For 11 crystals of space group C2/m, the band gaps were calculated with AM05, using SIESTA 5.4.2, and are given below. The calculations used structures previously relaxed with PBEsol. The column of mean atomic mass was derived from the formulas alone.

```json
[
  {"crystal": "CrAgS2", "band gap (eV)": 0.336, "mean atomic mass (u)": 56.00},
  {"crystal": "WMoSi4", "band gap (eV)": 0.000, "mean atomic mass (u)": 65.36},
  {"crystal": "Al2Cu3RhO6", "band gap (eV)": 1.656, "mean atomic mass (u)": 36.96},
  {"crystal": "MgAl4", "band gap (eV)": 0.000, "mean atomic mass (u)": 26.45},
  {"crystal": "Y2Sc3N5", "band gap (eV)": 0.000, "mean atomic mass (u)": 38.27},
  {"crystal": "Ba2TaBiO6", "band gap (eV)": 2.431, "mean atomic mass (u)": 76.06},
  {"crystal": "Sc3Al2N5", "band gap (eV)": 0.452, "mean atomic mass (u)": 25.89},
  {"crystal": "Lu2Si2O7", "band gap (eV)": 4.773, "mean atomic mass (u)": 47.10},
  {"crystal": "Ni3Sn4", "band gap (eV)": 0.000, "mean atomic mass (u)": 92.99},
  {"crystal": "Na6ZnGa2", "band gap (eV)": 0.000, "mean atomic mass (u)": 38.09},
  {"crystal": "Sc3Ga2N5", "band gap (eV)": 1.038, "mean atomic mass (u)": 34.43}
]
```

The 3 crystals that contain oxygen had a mean band gap of 2.953 eV, the others one of 0.228 eV. No clear relation between the band gap and the mean atomic mass was seen in this table.